## Distance to the site's neighbours, substitution energy and maximum gap near the Fermi level of sulfur-doped crystals that contain oxygen

For 8 sulfur-doped crystals that contain oxygen, the distance to the site's neighbours, substitution energy and maximum gap near the Fermi level were calculated with r2SCAN. The program used was the unnamed code. The table below shows the results.

| crystal | crystal structure | defect | mean distance to neighbours (Å) | substitution energy (eV) | max. gap near the Fermi level (eV) |
|---|---|---|---|---|---|
| ZrO2 | Pca2_1 | S-doped, cell of 24 atoms | 2.44 | 4.9 | 3.39 |
| Ca2Ga2O5 | Ima2 | S-doped, cell of 36 atoms | 2.25 | 4.1 | 2.48 |
| In2Ge2O7 | Fd-3m | S-doped, cell of 44 atoms | 2.24 | 4.0 | 1.31 |
| ZnWO4 | P2/c | S-doped, cell of 24 atoms | 2.24 | 3.6 | 2.76 |
| YGaO3 | P6_3cm | S-doped, cell of 30 atoms | 2.20 | 3.5 | 3.15 |
| MgZn2O3 | Pmm2 | S-doped, cell of 48 atoms | 2.29 | 2.6 | 1.90 |
| Ca2PtO4 | Pbam | S-doped, cell of 28 atoms | 2.27 | 1.7 | 1.20 |
| ThSeO | P4/nmm | S-doped, cell of 24 atoms | 3.24 | −0.3 | 1.27 |

As a rule of thumb for this table, the higher the substitution energy, the larger the maximum gap near the Fermi level. Not every pair of crystals follows it. S-doped Ca2Ga2O5 and S-doped YGaO3 do not follow this tendency. S-doped Ca2Ga2O5 has the higher substitution energy (4.1 eV against 3.5 eV), but its maximum gap near the Fermi level is smaller (2.48 eV against 3.15 eV). The largest maximum gap near the Fermi level in the table belongs to S-doped ZrO2 (3.39 eV), and the smallest to S-doped Ca2PtO4 (1.20 eV).

Defect energies in this section are for neutral defects, with atoms exchanged with the pure elements.